**Band gaps across a set of crystals of space group P4/mmm that contain nitrogen**

For this exercise we calculated the band gaps of 10 crystals of space group P4/mmm that contain nitrogen with PBE, using CP2K, and collected the results in the table. The structures used here were not relaxed with the same method: they had been relaxed with PBEsol beforehand. The column with the mean atomic mass comes straight from the formula, not from the calculations. Calculated with PBE, band gaps are usually smaller than the measured ones.

\begin{tabular}{lrr}
\hline
crystal & mean atomic mass (u) & band gap (eV) \\
\hline
Hf5TiN6 & 85.36 & 0.0 \\
ZrHfCN & 73.93 & 0.0 \\
Ti2CN & 30.44 & 0.0 \\
HfTiCN & 63.09 & 0.0 \\
ZrNbN2 & 53.04 & 0.0 \\
Sr6SiSN2 & 61.39 & 0.2 \\
Sc3InN4 & 38.21 & 0.3 \\
Ca3BN3 & 24.72 & 0.6 \\
InAlN2 & 42.45 & 1.2 \\
Li4BN2Cl & 12.75 & 2.4 \\
\hline
\end{tabular}

Crystals with a larger band gap mostly have a lower mean atomic mass, although this is a tendency rather than a strict rule. The tendency does not hold for Sr6SiSN2 and Ti2CN. The band gap of Sr6SiSN2 is larger, 0.2 eV against 0.0 eV, but its mean atomic mass, 61.39 u, is higher than that of Ti2CN, 30.44 u.